Minimum direct gaps in crystals of space group I-4

Below are minimum direct gaps for 21 crystals of space group I-4. The values come from r2SCAN calculations run in GPAW 26.7.0. Structures come from an earlier relaxation with PBEsol. The mean atomic mass is not a calculated result. It follows from the formula.

```
crystal     mean atomic mass (u)  minimum direct gap (eV)
NaLi3H8N4                    6.7                    3.362
VBO4                        21.0                    3.288
Si5GeN8                     23.2                    4.434
BAsO4                       25.0                    5.657
BPS4                        28.3                    2.678
Li2GePbS4                   52.7                    2.015
Ga2CdS4                     54.3                    2.818
MgAg2SnS4                   60.9                    1.150
CdGePbS4                    74.4                    2.595
Li2GePbSe4                  76.2                    1.442
Ga4InAs5                    76.8                    0.728
GaInCu2Se4                  78.4                    0.324
LiIn2AgSe4                  82.5                    1.250
MgAu2SnS4                   83.1                    0.161
NaLiGa2Te4                  85.0                    2.133
ZnIn2Se4                    87.3                    1.475
LiIn2AuSe4                  93.7                    0.725
Li2GePbTe4                 100.5                    0.797
MgGaInTe4                  102.7                    1.692
Cd4HgSe5                   104.5                    0.737
AlInCdTe4                  109.2                    1.658
```

The minimum direct gap ranges from 0.161 eV for MgAu2SnS4 to 5.657 eV for BAsO4. Sorting by mean atomic mass brings out an inverse trend. A higher mean atomic mass generally means a smaller minimum direct gap. AlInCdTe4 and GaInCu2Se4 go against this. AlInCdTe4 has the higher mean atomic mass (109.2 u against 78.4 u), yet its minimum direct gap is larger: 1.658 eV against 0.324 eV. The same break shows for MgGaInTe4 against Ga4InAs5. With the higher mean atomic mass, 102.7 u against 76.8 u, MgGaInTe4 still has a minimum direct gap that is larger, 1.692 eV against 0.728 eV. Li2GePbS4 2.015 eV, Li2GePbSe4 1.442 eV, Li2GePbTe4 0.797 eV. Down the group, the minimum direct gap falls at each step.

Some of these crystals exist only on paper. Calculations like these cannot tell which of them can be made.